# Properties of films that contain aluminium: ionisation energy and minimum direct gap

The table below lists the ionisation energy and minimum direct gap of 17 films that contain aluminium, calculated with PBE in CP2K. The calculations start from structures previously relaxed with LDA.

```json
[
  {"crystal": "YScAl2N4(110)", "crystal structure": "–", "film": "8 Å, Y at the surface", "ionisation energy (eV)": 1.80, "minimum direct gap (eV)": 0.3},
  {"crystal": "LuScAl2N4(110)", "crystal structure": "–", "film": "8 Å, Lu at the surface", "ionisation energy (eV)": 2.19, "minimum direct gap (eV)": 0.7},
  {"crystal": "ScAlN2(110)", "crystal structure": "–", "film": "8 Å, Sc at the surface", "ionisation energy (eV)": 3.51, "minimum direct gap (eV)": 1.3},
  {"crystal": "Al2InBSb4(11-20)", "crystal structure": "R3m", "film": "10.5 Å", "ionisation energy (eV)": 4.47, "minimum direct gap (eV)": 0.5},
  {"crystal": "GaAlSb2(11-20)", "crystal structure": "R3m", "film": "8.6 Å", "ionisation energy (eV)": 4.62, "minimum direct gap (eV)": 1.0},
  {"crystal": "ScAl2GaN4(110)", "crystal structure": "–", "film": "8 Å, Ga at the surface", "ionisation energy (eV)": 4.82, "minimum direct gap (eV)": 1.4},
  {"crystal": "Li3AlGa2O6(100)", "crystal structure": "C2/m", "film": "12.9 Å", "ionisation energy (eV)": 5.25, "minimum direct gap (eV)": 2.2},
  {"crystal": "Al2Ga3As2P3(11-20)", "crystal structure": "R3m", "film": "5.8 Å", "ionisation energy (eV)": 5.43, "minimum direct gap (eV)": 0.4},
  {"crystal": "Ga3AlN4(010)", "crystal structure": "Cm", "film": "4.7 Å", "ionisation energy (eV)": 5.46, "minimum direct gap (eV)": 1.6},
  {"crystal": "Al2CO(11-20)", "crystal structure": "P-6m2", "film": "3.4 Å", "ionisation energy (eV)": 5.62, "minimum direct gap (eV)": 2.9},
  {"crystal": "ScZnAlO4(11-20)", "crystal structure": "R3m", "film": "4.8 Å", "ionisation energy (eV)": 5.64, "minimum direct gap (eV)": 3.1},
  {"crystal": "AlN(10-10)", "crystal structure": "wurtzite", "film": "5.4 Å", "ionisation energy (eV)": 5.71, "minimum direct gap (eV)": 2.8},
  {"crystal": "GaAlP2(11-20)", "crystal structure": "P3m1", "film": "9.6 Å", "ionisation energy (eV)": 5.73, "minimum direct gap (eV)": 2.0},
  {"crystal": "Al2AsP(11-20)", "crystal structure": "P3m1", "film": "3.9 Å", "ionisation energy (eV)": 6.00, "minimum direct gap (eV)": 2.3},
  {"crystal": "YAlO3(11-20)", "crystal structure": "P3m1", "film": "5.0 Å", "ionisation energy (eV)": 6.02, "minimum direct gap (eV)": 3.6},
  {"crystal": "AlGaInN3(001)", "crystal structure": "P2_1", "film": "9.8 Å", "ionisation energy (eV)": 6.03, "minimum direct gap (eV)": 1.7},
  {"crystal": "NbAlO4(010)", "crystal structure": "Cmmm", "film": "6.5 Å", "ionisation energy (eV)": 7.19, "minimum direct gap (eV)": 2.9}
]
```

In most cases, a crystal with a higher ionisation energy than another also has the larger minimum direct gap of the two. Compared with Al2CO(11-20), AlGaInN3(001) has a higher ionisation energy (6.03 eV versus 5.62 eV) but a smaller minimum direct gap (1.7 eV versus 2.9 eV), contrary to the general pattern.